# Crystals that contain cobalt compared by minimum direct gap and volume per atom

For 12 crystals that contain cobalt we computed the minimum direct gap and volume per atom at the PBEsol level in VASP. The results are given in the following table.

```
crystal     structure  minimum direct gap (eV)  volume per atom (Å³)
CoRh2O4        spinel                    0.297                  10.7
CoSbS            Pbca                    0.299                  16.2
MgZnCo4O8       F-43m                    0.634                   9.3
ZnCo2S4        spinel                    0.643                  15.2
TaCoSn2O6       Fm-3m                    0.719                  11.6
Li2Co3SbO8       R-3m                    0.724                   9.7
MgCo2O4        spinel                    0.800                   9.4
Li2TaCo3O8       R-3m                    0.835                   9.5
NaYCo4O8        F-43m                    0.900                  10.3
Hf2CoAuSn2        R3m                    0.972                  19.9
CaCo2O4        spinel                    1.004                  10.5
ZrTiCo2Sb2      P-4m2                    1.138                  17.4
```

Comparing the minimum direct gap with the volume per atom across the table shows no clear pattern.